**Results for crystals of three elements: mean nearest-neighbour distance and Fermi velocity**

This table contains mean nearest-neighbour distance and Fermi velocity of 12 crystals of three elements, computed at the PW91 level with SIESTA 5.4.2. The mean atomic mass is derived from the chemical formula rather than from the calculations.

| crystal | structure | mean atomic mass (u) | mean nearest-neighbour distance (Å) | mean Fermi velocity (×10⁵ m/s) |
|---|---|---|---|---|
| CrTlS2 | R3m | 80.1 | 2.60 | 2.5 |
| MgPtAs2 | R3m | 92.3 | 2.47 | 4.3 |
| In2AsP | R-3m | 83.9 | 2.82 | 6.6 |
| WClO2 | P4/mmm | 62.8 | 2.04 | 5.7 |
| Zn2CoAg | P4/mmm | 74.4 | 2.56 | 4.7 |
| NbMoN2 | P-6m2 | 54.2 | 2.19 | 3.7 |
| LiZrPt2 | Heusler | 122.1 | 2.78 | 7.3 |
| Hg2SeS | R-3m | 128.1 | 2.83 | 4.6 |
| AlInAs2 | P-6m2 | 72.9 | 2.61 | 4.0 |
| AlCoMo2 | F-43m | 69.5 | 2.64 | 2.0 |
| ZrGeN2 | P-6m2 | 48.0 | 2.31 | 2.6 |
| In2SN | R-3m | 68.9 | 2.54 | 9.2 |

- The mean nearest-neighbour distance is largest for Hg2SeS and smallest for WClO2, with values of 2.83 Å and 2.04 Å respectively.
- In general, the mean atomic mass is higher where the mean nearest-neighbour distance is larger.
- One exception is given by AlCoMo2 and MgPtAs2, with values of mean nearest-neighbour distance of 2.64 Å and 2.47 Å and values of mean atomic mass of 69.5 u and 92.3 u. Here the crystal with the larger mean nearest-neighbour distance, AlCoMo2, has the lower mean atomic mass.
- The crystals In2AsP and Hg2SeS have nearly the same mean nearest-neighbour distance (2.82 Å and 2.83 Å) but clearly different values of mean atomic mass (83.9 u and 128.1 u).